## Crystals of space group R3c: elastic constant C33, lattice parameter c and density

Here we look at 6 crystals of space group R3c. Their elastic constant C33, lattice parameter c and density were calculated with LDA, using VASP 6.6.1, and are given in the table. We did not need any calculation for the mean atomic mass, because it comes straight from the formula.

| crystal | C33 (GPa) | mean atomic mass (u) | c (Å) | density (g/cm³) |
|---|---|---|---|---|
| ScAlO3 | 261 | 23.99 | 13.0014 | 4.193 |
| AlInO3 | 264 | 37.96 | 13.2068 | 6.332 |
| ScInO3 | 241 | 41.55 | 14.2957 | 5.813 |
| GaInO3 | 253 | 46.51 | 13.6561 | 7.186 |
| LuGaO3 | 185 | 58.54 | 13.3986 | 8.962 |
| GaBiO3 | 198 | 65.34 | 13.4893 | 9.296 |

In general, the elastic constant C33 goes down as the mean atomic mass goes up, although not in every case. AlInO3 and ScAlO3 depart from this pattern. The mean atomic mass is higher for AlInO3 (37.96 u) than for ScAlO3 (23.99 u), yet the elastic constant C33 of AlInO3, at 264 GPa, is higher than the 261 GPa found for ScAlO3. On average, the elastic constant C33 is 212 GPa for the 3 crystals that contain gallium and 255 GPa for the rest.